Crystals of space group P3m1: longitudinal speed of sound and density

Using Stillinger-Weber in LAMMPS 22 Jul 2025, the longitudinal speed of sound and density were calculated for 15 crystals of space group P3m1, and these values make up the table below.

```
crystal     longitudinal speed of sound (km/s)  density (g/cm³)
Cd2HgTe2Se                                3.32              6.6
Zn2HgTe2Se                                3.53              6.6
ZnCdHgSe3                                 3.74              6.5
Cd2HgTeS2                                 3.76              6.2
ZnHgS2                                    4.50              6.1
ZnCd2Te2Se                                3.78              5.8
Zn2HgSeS2                                 4.35              5.8
Zn3CdTe3Se                                3.81              5.7
Zn3HgSe2S2                                4.46              5.7
ZnCdSeS                                   4.77              5.1
Zn3TeSeS                                  5.28              5.1
Zn2CdTeS2                                 5.21              5.0
Zn2Cd2SeS3                                5.09              4.8
Zn3Cd3TeS5                                5.26              4.8
Zn3Cd3SeS5                                5.14              4.7
```

Of all the crystals in the table, Zn3TeSeS has the highest longitudinal speed of sound at 5.28 km/s, while Cd2HgTe2Se has the lowest longitudinal speed of sound at 3.32 km/s. In most cases, the crystals with a higher density are the ones whose longitudinal speed of sound is lower, so the two properties tend to change in opposite directions. One exception can be seen when comparing ZnHgS2 with Zn3CdTe3Se. Although ZnHgS2 has the higher density (6.1 g/cm³ against 5.7 g/cm³), its longitudinal speed of sound of 4.50 km/s is higher than that of Zn3CdTe3Se, which is 3.81 km/s. Taking only the 10 crystals that contain sulfur, the mean longitudinal speed of sound is 4.78 km/s, while for the remaining crystals it is 3.64 km/s.